## Computed surface energy and mean nearest-neighbour distance of selected films with (110) faces

For 10 films with (110) faces, the surface energy and mean nearest-neighbour distance were calculated with UPET at the PET-OMAD-S+D3(BJ) level and are given in the table.

| crystal | crystal structure | film | surface energy (J/m²) | mean nearest-neighbour distance (Å) |
|---|---|---|---|---|
| GaN(110) | zinc blende | 7.9 Å | 2.310 | 1.896 |
| SnO2(110) | rutile | 10.1 Å | 1.546 | 2.021 |
| NbAs2(110) | C2/m | 9.3 Å | 2.079 | 2.570 |
| InAs(110) | zinc blende | 4.3 Å | 0.689 | 2.593 |
| AgGaS2(110) | I-42d | 12.0 Å | 0.682 | 2.296 |
| ZnCN2(110) | I-42d | 6.2 Å | 0.472 | 1.390 |
| BaTe(110) | rock salt | 14.7 Å | 0.720 | 3.361 |
| NbP(110) | I4_1md | 8.3 Å | 3.254 | 2.452 |
| CdTe(110) | zinc blende | 6.9 Å | 0.492 | 2.755 |
| TiO2(110) | rutile | 6.6 Å | 0.831 | 1.841 |

A clear trend of the surface energy with the mean nearest-neighbour distance is not found for these crystals. NbP(110) has the highest surface energy (3.254 J/m²) and ZnCN2(110) the lowest (0.472 J/m²). NbAs2(110) and InAs(110) have nearly the same mean nearest-neighbour distance (2.570 Å and 2.593 Å) but clearly different surface energies (2.079 J/m² and 0.689 J/m²).